For 10 crystals that contain oxygen, we calculate the band gaps with PBE, running the calculations in GPAW, and collect the results in the table below. We take the structures as relaxed with PBEsol and do not relax them again. The formula alone fixes the mean atomic mass, so this column is not a computed result.

| crystal | structure | mean atomic mass (u) | band gap (eV) |
|---|---|---|---|
| Ta2CuHgO6 | R32 | 72.2 | 0.00 |
| Li2NbSbO6 | R-3 | 32.5 | 2.88 |
| GeSnCO | R3m | 54.8 | 0.41 |
| LuYSc2O6 | P4/mmm | 45.0 | 2.53 |
| SiGeO4 | P6_3mc | 27.5 | 4.28 |
| Hf3GeO8 | Pmm2 | 61.3 | 2.12 |
| Sc2GaInO6 | P-6m2 | 37.0 | 2.45 |
| BaZrAl2O6 | R32 | 37.9 | 3.11 |
| Sr2HfTaO6 | P4/mmm | 63.1 | 0.00 |
| WO3 | ReO3 type | 58.0 | 0.62 |

Where the mean atomic mass is higher, the band gap tends to be smaller. Compare Hf3GeO8 with GeSnCO. The mean atomic mass is higher for Hf3GeO8, 61.3 u against 54.8 u, and still the band gap of Hf3GeO8 is larger: 2.12 eV against 0.41 eV.